The minimum optical phonon frequency, formation energy and maximum zone-centre phonon frequency without LO shift of crystals of space group R3m that contain selenium from calculation

Listed in the table are the minimum optical phonon frequency, formation energy and maximum zone-centre phonon frequency without LO shift of 14 crystals of space group R3m that contain selenium, computed with PET-OMat-S using the UPET 0.3.1 code.

```json
[
  {"crystal": "Mg5SeS4", "min. optical phonon at Γ (cm⁻¹)": 42.33, "formation energy (eV/atom)": -1.38, "max. phonon at Γ, no LO shift (cm⁻¹)": 395.7},
  {"crystal": "Al4HgAs4Se", "min. optical phonon at Γ (cm⁻¹)": 27.97, "formation energy (eV/atom)": -0.43, "max. phonon at Γ, no LO shift (cm⁻¹)": 378.8},
  {"crystal": "Mg5TeSe2S2", "min. optical phonon at Γ (cm⁻¹)": 31.84, "formation energy (eV/atom)": -1.21, "max. phonon at Γ, no LO shift (cm⁻¹)": 374.5},
  {"crystal": "Mg2Cd3SeS4", "min. optical phonon at Γ (cm⁻¹)": 29.80, "formation energy (eV/atom)": -0.93, "max. phonon at Γ, no LO shift (cm⁻¹)": 351.4},
  {"crystal": "MgZn3Cd3Se7", "min. optical phonon at Γ (cm⁻¹)": 21.71, "formation energy (eV/atom)": -0.73, "max. phonon at Γ, no LO shift (cm⁻¹)": 300.7},
  {"crystal": "Zn2SeS", "min. optical phonon at Γ (cm⁻¹)": 61.41, "formation energy (eV/atom)": -0.75, "max. phonon at Γ, no LO shift (cm⁻¹)": 284.8},
  {"crystal": "Cd5Hg3SeS7", "min. optical phonon at Γ (cm⁻¹)": 16.61, "formation energy (eV/atom)": -0.45, "max. phonon at Γ, no LO shift (cm⁻¹)": 275.7},
  {"crystal": "CrAgSe2", "min. optical phonon at Γ (cm⁻¹)": 38.56, "formation energy (eV/atom)": -0.36, "max. phonon at Γ, no LO shift (cm⁻¹)": 258.5},
  {"crystal": "ZnHg3Se3S", "min. optical phonon at Γ (cm⁻¹)": 20.31, "formation energy (eV/atom)": -0.30, "max. phonon at Γ, no LO shift (cm⁻¹)": 250.8},
  {"crystal": "Cd2SeS", "min. optical phonon at Γ (cm⁻¹)": 38.01, "formation energy (eV/atom)": -0.63, "max. phonon at Γ, no LO shift (cm⁻¹)": 246.4},
  {"crystal": "Hg2SeS", "min. optical phonon at Γ (cm⁻¹)": 23.92, "formation energy (eV/atom)": -0.15, "max. phonon at Γ, no LO shift (cm⁻¹)": 225.5},
  {"crystal": "SrZnTeSe", "min. optical phonon at Γ (cm⁻¹)": 16.81, "formation energy (eV/atom)": -0.99, "max. phonon at Γ, no LO shift (cm⁻¹)": 153.1},
  {"crystal": "CuSnTeSe", "min. optical phonon at Γ (cm⁻¹)": 66.97, "formation energy (eV/atom)": -0.16, "max. phonon at Γ, no LO shift (cm⁻¹)": 148.7},
  {"crystal": "Hg3PbTe2Se2", "min. optical phonon at Γ (cm⁻¹)": -68.55, "formation energy (eV/atom)": -0.11, "max. phonon at Γ, no LO shift (cm⁻¹)": 122.1}
]
```

The formation energy is highest for Hg3PbTe2Se2 (−0.11 eV/atom) and lowest for Mg5SeS4 (−1.38 eV/atom). A higher maximum zone-centre phonon frequency without LO shift and a lower formation energy tend to go together in these crystals, even if not every crystal fits the pattern. Look at Al4HgAs4Se and SrZnTeSe to see that the rule is not strict: Al4HgAs4Se has a higher maximum zone-centre phonon frequency without LO shift (378.8 cm⁻¹ against 153.1 cm⁻¹), but a higher formation energy (−0.43 eV/atom against −0.99 eV/atom). The maximum zone-centre phonon frequency without LO shift of Al4HgAs4Se, 378.8 cm⁻¹, is close to the 374.5 cm⁻¹ of Mg5TeSe2S2, but the two crystals are clearly apart in formation energy, with −0.43 eV/atom and −1.21 eV/atom.

When reading the phonon table, keep in mind that negative frequencies are really imaginary ones, listed with a minus sign. Their presence tells us that the structure, as given here, is not stable.